A table of volume per atom, lattice parameter c and formation energy for crystals of space group P4/mmm that contain tellurium

This table gathers calculated values of volume per atom, lattice parameter c and formation energy for 8 crystals of space group P4/mmm that contain tellurium. The calculations used vdW-DF-cx and were run in SIESTA. The mean atomic mass is set by the formula, not by the calculations.

\begin{tabular}{lrrrr}
\hline
crystal & mean atomic mass (u) & volume per atom (Å³) & c (Å) & formation energy (eV/atom) \\
\hline
GeSnTeSe & 99.48 & 27.388 & 6.081 & -0.2969 \\
MgSnTeSe & 87.40 & 27.213 & 6.102 & -0.7060 \\
CdSnTeSe & 109.42 & 27.214 & 6.104 & -0.3851 \\
YPbPTe & 113.67 & 28.174 & 6.114 & -0.7838 \\
HgSnTeSe & 131.47 & 27.147 & 6.148 & -0.3434 \\
AgBiTe2 & 143.01 & 29.151 & 6.153 & 0.0274 \\
SnPbTeSe & 133.12 & 31.019 & 6.267 & -0.4343 \\
SnPbTe2 & 145.28 & 33.405 & 6.442 & -0.3732 \\
\hline
\end{tabular}

In this set, the lattice parameter c spans 6.081 Å (GeSnTeSe) to 6.442 Å (SnPbTe2). The mean atomic mass and the lattice parameter c broadly rise together: where the mean atomic mass is higher, the lattice parameter c is mostly larger. GeSnTeSe and MgSnTeSe go against this trend: GeSnTeSe has the higher mean atomic mass of the two (99.48 u against 87.40 u), yet its lattice parameter c is smaller (6.081 Å against 6.102 Å). On average, the lattice parameter c is 6.274 Å for the 3 crystals that contain lead and 6.118 Å for the others.